Results for crystals that contain silicon: maximum zone-centre phonon frequency without LO shift, minimum optical phonon frequency and density

Using the unnamed code with PBEsol, I obtained the maximum zone-centre phonon frequency without LO shift, minimum optical phonon frequency and density of 10 crystals that contain silicon, listed in the table below. Unlike the other columns, the mean atomic mass was not calculated but obtained from the formula.

| crystal | max. phonon at Γ, no LO shift (cm⁻¹) | min. optical phonon at Γ (cm⁻¹) | density (g/cm³) | mean atomic mass (u) |
|---|---|---|---|---|
| Ta4Si3Ge (Pmmm) | 404 | −97.9 | 11.68 | 110 |
| PdPtSi2 (Pmc2_1) | 392 | 55.1 | 10.09 | 89 |
| Zr2TiPtSi4 (Pm) | 437 | 79.2 | 7.05 | 67 |
| Cd2SiGeO6 (R3) | 716 | 112.1 | 6.46 | 42 |
| TaSi3Ge2C2 (P3m1) | 761 | −30.8 | 5.81 | 54 |
| TiSi (NiAs type) | 436 | 176.2 | 4.32 | 38 |
| Si4SnC5 (I-4m2) | 876 | 139.0 | 4.27 | 29 |
| ScVSi4 (F222) | 470 | 158.1 | 4.09 | 35 |
| HfSiGe2O8 (P3m1) | 1130 | −132.1 | 3.02 | 40 |
| SiC2N4 (Pn-3m) | 2422 | −31.8 | 1.21 | 15 |

Ta4Si3Ge has the highest density in the table, at 11.68 g/cm³, while the lowest density, 1.21 g/cm³, belongs to SiC2N4. There is a general tendency for the density to be higher when the mean atomic mass is higher. For HfSiGe2O8 and Si4SnC5, the trend is reversed: HfSiGe2O8 has the higher mean atomic mass of the two (40 u and 29 u), but the density of HfSiGe2O8 (3.02 g/cm³) is lower than that of Si4SnC5 (4.27 g/cm³). Each atom of HfSiGe2O8 takes up more room than an atom of Si4SnC5 (21.96 Å³ against 11.32 Å³). That is why HfSiGe2O8 is the less dense crystal, despite its heavier atoms. Separating the 3 crystals that contain carbon from the rest gives mean densities of 3.76 g/cm³ and 6.67 g/cm³, respectively. Where the table shows a negative phonon frequency, the mode is imaginary. The structure in question is therefore not stable in the form I computed.